### Films that contain tin and their minimum direct gap and mean nearest-neighbour distance

The table lists the minimum direct gap and mean nearest-neighbour distance of 12 films that contain tin. All values were calculated with r2SCAN in VASP 6.6.1.

| crystal | crystal structure | film | minimum direct gap (eV) | mean nearest-neighbour distance (Å) |
|---|---|---|---|---|
| SnTe(001) | rock salt | 9.4 Å | 0.454 | 3.0713 |
| CdSnP2(110) | I-42d | 6.3 Å | 0.904 | 2.4915 |
| KSnAs(10-10) | P6_3mc | 3.6 Å | 0.979 | 2.7958 |
| SnPb2Se3(100) | I4/mmm | 8.6 Å | 1.157 | 2.8481 |
| Sn2TeSe(11-20) | R-3m | 4.3 Å | 1.457 | 2.8042 |
| SnPbTeSe(100) | P4/nmm | 4.4 Å | 1.460 | 2.8940 |
| KSn2AsBr2(11-20) | P-6m2 | 4.2 Å | 1.594 | 2.8722 |
| SnPb4Se3S2(11-20) | R-3m | 4.2 Å | 1.656 | 2.7326 |
| ZrSnS4(110) | Imma | 5.1 Å | 1.659 | 2.3938 |
| HfSnO4(100) | Cmmm | 10.1 Å | 1.782 | 2.0156 |
| ZnSn2O3(100) | C2/m | 13.3 Å | 2.030 | 2.0663 |
| GeSnO4(100) | I-4m2 | 5.8 Å | 2.050 | 1.8792 |

- The range of the minimum direct gap runs from 0.454 eV for SnTe(001) to 2.050 eV for GeSnO4(100).
- The minimum direct gap and the mean nearest-neighbour distance tend to move in opposite directions. A larger minimum direct gap mostly comes with a smaller mean nearest-neighbour distance.
- Compare KSn2AsBr2(11-20) with CdSnP2(110). The minimum direct gap of KSn2AsBr2(11-20) is larger, 1.594 eV against 0.904 eV. But the mean nearest-neighbour distance of KSn2AsBr2(11-20) is larger, 2.8722 Å against 2.4915 Å.
- The mean minimum direct gap is 1.954 eV for the 3 crystals that contain oxygen. It is 1.258 eV for the others.